**Sheets that contain iodine: density of states near the Fermi level, layer spacing and energy above the bulk**

Using VASP 6.6.1 at the PBE+D3(BJ) level, we obtained the density of states near the Fermi level, layer spacing and energy above the bulk of 16 sheets that contain iodine, as listed below.

```
crystal,form,DOS within 0.2 eV of the Fermi level (states/eV per atom),layer spacing (Å),energy above the bulk (J/m²)
W4As3Te2I3,2 layers,0.459,13.30,0.61
TaIN,2 layers,0.610,11.46,0.60
Ce2TeI2,2 layers,2.585,10.94,0.27
LaYC2I2,2 layers,0.295,10.56,0.26
La2C2IBr,2 layers,0.334,10.37,0.24
Y2C2IBr,2 layers,0.282,10.10,0.27
MgSnI2O2,2 layers,0.298,9.11,0.40
Hg2PI,3 layers,0.075,7.68,0.32
MoAsI,3 layers,0.452,6.39,1.17
WPI,2 layers,0.497,6.25,1.42
MoPI,2 layers,0.492,6.22,1.31
PdPtAsI,3 layers,0.424,6.17,0.79
NbWI2N2,2 layers,0.402,6.00,0.75
PtPI,2 layers,0.422,5.40,0.81
RhAsI,3 layers,0.555,5.36,0.85
IrAsI,4 layers,0.531,5.34,0.83
```

Among the crystals listed, the largest layer spacing is found for W4As3Te2I3, at 13.30 Å, while IrAsI has the smallest, at 5.34 Å. Across the table, layer spacing and energy above the bulk broadly move in opposite directions.

One departure from this trend involves W4As3Te2I3 and Y2C2IBr: although the layer spacing of W4As3Te2I3 is larger (13.30 Å versus 10.10 Å), its energy above the bulk, 0.61 J/m², is higher than that of Y2C2IBr, 0.27 J/m². A mean layer spacing of 10.34 Å is found for the 3 crystals that contain carbon, and one of 7.66 Å for all others. The layer spacing hardly distinguishes WPI (6.25 Å) from PdPtAsI (6.17 Å), but the energy above the bulk does, at 1.42 J/m² and 0.79 J/m².